Volume per atom and formation energy computed for a set of crystals of space group Imma

The table lists the volume per atom and formation energy of 12 crystals of space group Imma, calculated with PBEsol in VASP. The mean atomic mass column is derived from the formula, not from the calculations.

| crystal | volume per atom (Å³) | mean atomic mass (u) | formation energy (eV/atom) |
|---|---|---|---|
| Ge2C | 15.00 | 52.42 | 0.532 |
| Sr3SiO | 24.97 | 61.39 | -1.387 |
| TiNbCoRu | 14.22 | 75.19 | -0.326 |
| ZnCoSiO4 | 9.72 | 30.91 | -1.736 |
| TiMnO3 | 10.32 | 30.16 | -2.392 |
| Ge4C | 18.41 | 60.51 | 0.630 |
| Si2C | 12.11 | 22.73 | 0.375 |
| CeCoRu | 15.75 | 100.04 | -0.240 |
| HfZnCd | 18.00 | 118.76 | -0.034 |
| BaHfGe2O7 | 11.66 | 52.10 | -2.381 |
| CrFe2O4 | 10.02 | 32.53 | -1.537 |
| Sn2C | 20.34 | 83.14 | 0.607 |

The largest volume per atom in the table belongs to Sr3SiO, at 24.97 Å³, and the smallest to ZnCoSiO4, at 9.72 Å³. The mean atomic mass and the volume per atom tend to rise together across the table. An exception appears when CeCoRu is compared with Sr3SiO. With a mean atomic mass of 100.04 u against 61.39 u, CeCoRu has the higher mean atomic mass, while its volume per atom (15.75 Å³) is smaller than that of Sr3SiO (24.97 Å³). A similar exception appears for CrFe2O4 relative to Si2C. Its mean atomic mass is higher (32.53 u against 22.73 u), while its volume per atom is smaller (10.02 Å³ against 12.11 Å³). Down the group, Si2C 12.11 Å³, Ge2C 15.00 Å³, Sn2C 20.34 Å³, the volume per atom increases at every step.